We calculate the maximum atomic spin moment, mean nearest-neighbour distance and degree of spin polarisation near the Fermi level of 9 crystals with the fluorite structure with r2SCAN, using VASP, and collect the results in the table below.

| crystal | max. spin moment of an atom (μB) | mean nearest-neighbour distance (Å) | degree of spin polarisation (%) |
|---|---|---|---|
| ErH2 | 2.62 | 2.23 | 89.56 |
| TbH2 | 5.83 | 2.28 | 48.70 |
| CoNi2 | 2.09 | 2.31 | 85.05 |
| CoCu2 | 1.98 | 2.39 | 22.42 |
| SmH2 | 5.37 | 2.40 | 95.41 |
| CrSi2 | 3.14 | 2.47 | 3.24 |
| NiPt2 | 1.13 | 2.48 | 37.45 |
| MnAl2 | 3.44 | 2.58 | 10.95 |
| VCl2 | 2.75 | 2.70 | 100.00 |

Knowing the degree of spin polarisation near the Fermi level of a crystal here says little about its mean nearest-neighbour distance. The largest mean nearest-neighbour distance belongs to VCl2, with 2.70 Å. At the other end, the mean nearest-neighbour distance of ErH2 is smallest, with 2.23 Å.